The minimum direct gap, Poisson's ratio and elastic constant C33 of crystals of space group P3m1

In the following table you will find 8 crystals of space group P3m1 together with their minimum direct gap, Poisson's ratio and elastic constant C33. All of these numbers were calculated with PBE in VASP.

```
crystal     minimum direct gap (eV)  Poisson's ratio  C33 (GPa)
ZnCd2S3                         1.2             0.34     105.75
MgZn3Te2S2                      0.5             0.30      92.73
Mg2ZnTe2S                       0.6             0.35      79.87
AlGaB2N4                        3.7             0.27     637.94
Mg2PCl                          1.8             0.36      98.13
YScGaN3                         1.8             0.34     359.78
YGaO3                           1.2             0.25      44.10
K2Sn2SbP                        0.2             0.25      34.91
```

Of all the crystals here, AlGaB2N4 has the largest minimum direct gap (3.7 eV), while K2Sn2SbP has the smallest (0.2 eV). Crystals with a larger minimum direct gap mostly have a higher elastic constant C33 as well. The tendency does not hold for YGaO3 and MgZn3Te2S2. The minimum direct gap of YGaO3 is 1.2 eV and that of MgZn3Te2S2 is 0.5 eV, but the elastic constant C33 of YGaO3, 44.10 GPa, is lower than the 92.73 GPa of MgZn3Te2S2. The mean minimum direct gap is 2.2 eV for the 3 crystals that contain gallium and 0.9 eV for all other crystals here. These calculations cannot tell us whether every one of these crystals can actually be made. Some are known only on paper.